Let's start with the table. It holds the mean nearest-neighbour distance, density and formation energy of 12 crystals that contain vanadium, all computed with vdW-DF-cx in SIESTA.

| crystal | mean nearest-neighbour distance (Å) | density (g/cm³) | formation energy (eV/atom) |
|---|---|---|---|
| VAl (Cmmm) | 2.643 | 4.605 | -0.2088 |
| VSi2 (P6_422) | 2.491 | 4.660 | -0.5330 |
| VCrO3 (R3c) | 1.964 | 5.260 | -2.2693 |
| Ta2VN3 (P-6) | 2.053 | 11.824 | -1.4897 |
| BiVO4 (Cmmm) | 1.951 | 6.871 | -1.7973 |
| VSi2 (I4/mmm) | 2.564 | 4.628 | -0.4661 |
| VSi2 (P6_222) | 2.491 | 4.660 | -0.5330 |
| TiVSi2 (Immm) | 2.523 | 4.696 | -0.4719 |
| Ta2VC3 (P-6) | 2.106 | 11.220 | -0.1235 |
| ZrTiV4Si12 (P2) | 2.509 | 4.623 | -0.5297 |
| TaVO5 (P2_1/m) | 1.799 | 5.730 | -2.7279 |
| VMo (Cmmm) | 2.614 | 8.540 | -0.1035 |

As a rough pattern, crystals with a higher formation energy also tend to have a larger mean nearest-neighbour distance, though not every pair follows it. Not every pair fits. For Ta2VC3 the formation energy is -0.1235 eV/atom and for TiVSi2 it is -0.4719 eV/atom, so Ta2VC3 is ahead there. Its mean nearest-neighbour distance, however, is smaller: 2.106 Å for Ta2VC3, 2.523 Å for TiVSi2. Of all the crystals here, VAl has the largest mean nearest-neighbour distance, at 2.643 Å, and TaVO5 has the smallest, at 1.799 Å.